A table of crystals with the rock-salt structure and their band gaps

VASP was used to compute the band gaps of 11 crystals with the rock-salt structure with r2SCAN+rVV10. The table collects the results. These calculations start from structures that were already relaxed with PBE. The mean atomic mass is not a calculated result. It follows directly from each formula.

| crystal | mean atomic mass (u) | band gap (eV) |
|---|---|---|
| MgS | 28.18 | 3.4 |
| BiSb | 165.37 | 0.0 |
| HfC | 95.25 | 0.0 |
| AgCl | 71.66 | 1.4 |
| ZrN | 52.62 | 0.0 |
| PbTe | 167.40 | 1.1 |
| HfN | 96.25 | 0.0 |
| ScN | 29.48 | 0.3 |
| BaTe | 132.47 | 1.9 |
| AgBr | 93.89 | 1.2 |
| LuN | 94.49 | 0.6 |

The 4 crystals that contain nitrogen have a mean band gap of 0.2 eV. The others average 1.3 eV. The band gap and the mean atomic mass show no clear link in this table.